The table lists the formation energy and elastic constant C13 of 13 crystals that contain arsenic, which we calculate with PET-OMat-S in UPET.

\begin{tabular}{lrr}
\hline
crystal & formation energy (eV/atom) & C13 (GPa) \\
\hline
Al4AsP3 (P3m1) & -0.5826 & 36 \\
CaIr2As2 (I4/mmm) & -0.5473 & 55 \\
Ga2AsP (P3m1) & -0.3662 & 27 \\
TiAl2GaAs4 (P-4m2) & -0.3475 & 51 \\
ZnInAsTe (R3m) & -0.3460 & 22 \\
Ga5SbAs3P (R3m) & -0.2784 & 27 \\
In7As6P (R3) & -0.2325 & 26 \\
Cs6AsP (P-6m2) & -0.2081 & 4 \\
Ga2BiAs (P3m1) & -0.0760 & 20 \\
MgSi2GeAs4 (I-4) & -0.0541 & 40 \\
V3Al3As8 (R3) & 0.0166 & 41 \\
MgRuAs2 (R3m) & 0.0612 & 59 \\
In2BSb2As (P3m1) & 0.1966 & 31 \\
\hline
\end{tabular}

The formation energy reaches its maximum for In2BSb2As (0.1966 eV/atom) and its minimum for Al4AsP3 (−0.5826 eV/atom). We find no clear link between the elastic constant C13 and the formation energy in this set.